### Computed maximum atomic spin moment, change in volume per atom and gap between filled and empty levels of point defects in crystals that contain hafnium

The table lists 12 point defects in crystals that contain hafnium. For each, the maximum atomic spin moment, change in volume per atom and gap between filled and empty levels come from PBEsol calculations run in the unnamed plane-wave code.

| crystal | crystal structure | defect | max. spin moment of an atom (μB) | change in volume (%) | gap between filled and empty levels (eV) |
|---|---|---|---|---|---|
| HfSnO4 | P-42_1m | Er-doped, cell of 24 atoms | 3.10 | 1.4 | 0.00 |
| Hf3N4 | I-43d | 16.7% Mn | 2.39 | 1.2 | 0.46 |
| ZrHf3O8 | Pmm2 | N-doped, cell of 24 atoms | 0.49 | 0.6 | 0.21 |
| HfO2 | P4_2/nmc | 6.25% Co | 3.00 | 0.5 | 0.30 |
| ThHf2O6 | P-31m | 2.78% N | 0.59 | 0.3 | 0.83 |
| ZrHfTi2O8 | Pm | La-doped, cell of 48 atoms | 0.40 | 0.3 | 0.21 |
| HfTiPb2O6 | Pmm2 | Fe-doped, cell of 40 atoms | 2.69 | -0.6 | 0.95 |
| HfSn3O8 | C222 | V-doped, cell of 48 atoms | 0.73 | -1.4 | 0.12 |
| Zr2HfTiO8 | C222 | 16.7% V | 0.72 | -2.0 | 0.27 |
| HfTi3O8 | Amm2 | 6.25% F | 0.28 | -2.8 | 0.00 |
| Zr2HfGeO8 | Pm | Ga-doped, cell of 24 atoms | 0.26 | -3.2 | 0.04 |
| HfGeO4 | F-43m | Ga-doped, cell of 24 atoms | 0.18 | -9.7 | 0.00 |

The maximum atomic spin moment is largest for Er-doped HfSnO4 (3.10 μB) and smallest for Ga-doped HfGeO4 (0.18 μB). Crystals with a larger maximum atomic spin moment mostly have a larger change in volume per atom as well, though not without exceptions. An exception is Fe-doped HfTiPb2O6: its maximum atomic spin moment is larger than that of N-doped ZrHf3O8 (2.69 μB against 0.49 μB), yet its change in volume per atom is smaller (-0.6 % against 0.6 %). The 4 crystals that contain zirconium have a mean maximum atomic spin moment of 0.47 μB. For the others the mean is 1.62 μB.